For 9 crystals with the cubic perovskite structure, maximum atomic spin moment, degree of spin polarisation near the Fermi level and density of states near the Fermi level were calculated with PBE, using FLEUR MaX-R8.1. The results are tabulated below. These calculations start from structures relaxed with PBEsol. Mean atomic mass follows directly from composition and needs no calculation.

```
crystal  max. spin moment of an atom (μB)  mean atomic mass (u)  degree of spin polarisation (%)  DOS within 0.2 eV of the Fermi level (states/eV per atom)
NdIrO3                              3.291                  76.9                               90                                                       3.47
NdAlO3                              2.978                  43.8                              100                                                       1.35
NdNiO3                              2.960                  50.2                               88                                                       1.62
BaFeO3                              2.818                  48.2                               21                                                       0.23
SrFeO3                              2.734                  38.3                               29                                                       0.23
InFeO3                              2.431                  43.7                               52                                                       0.45
LaFeO3                              2.356                  48.6                               64                                                       0.49
RuPbO3                              0.898                  71.3                                8                                                       0.54
RuBiO3                              0.606                  71.6                               44                                                       0.71
```

The largest maximum atomic spin moment in the table belongs to NdIrO3 (3.291 μB), the smallest to RuBiO3 (0.606 μB). As a rule, the maximum atomic spin moment is larger in crystals whose degree of spin polarisation near the Fermi level is higher. LaFeO3 and BaFeO3 go against this tendency. LaFeO3 has the higher degree of spin polarisation near the Fermi level (64 % against 21 %), yet its maximum atomic spin moment is smaller: 2.356 μB against 2.818 μB.